The table reports transverse speed of sound, elastic constant C33 and elastic constant C12 for 10 crystals that contain germanium. These values were not measured but calculated, with PET-OMat-S in UPET.

| crystal | structure | transverse speed of sound (km/s) | C33 (GPa) | C12 (GPa) |
|---|---|---|---|---|
| Ge4SnTe4S | R3m | 1.761 | 29.2 | 21.7 |
| GeSn2Pb3 | P3m1 | 1.267 | 54.3 | 24.6 |
| GeSn2Te2Se | P-3m1 | 1.964 | 58.6 | 20.2 |
| Be2GeSnAs4 | I-4 | 2.934 | 103.3 | 42.8 |
| YCoGe5 | P4/mmm | 1.964 | 123.2 | 74.6 |
| Zr3Ta3NiGe2 | P-62m | 2.618 | 225.2 | 99.9 |
| SiGe5N8 | I-4 | 4.519 | 280.6 | 151.5 |
| Co3RuSi3Ge | R3 | 3.525 | 344.7 | 129.6 |
| WSiGe | I4mm | 3.580 | 410.2 | 137.4 |
| TaW2Si3Ge3 | I4mm | 3.577 | 412.6 | 138.7 |

Values of the transverse speed of sound range from 1.267 km/s for GeSn2Pb3 to 4.519 km/s for SiGe5N8. In most cases, the elastic constant C12 is higher where the transverse speed of sound is higher.

Counter to the trend, GeSn2Te2Se shows an elastic constant C12 of 20.2 GPa, which is lower than the 24.6 GPa found for GeSn2Pb3, even though GeSn2Te2Se has the higher transverse speed of sound (1.964 km/s against 1.267 km/s). For the remaining crystals the mean transverse speed of sound is 2.085 km/s, whereas for the 4 crystals that contain silicon it is 3.800 km/s.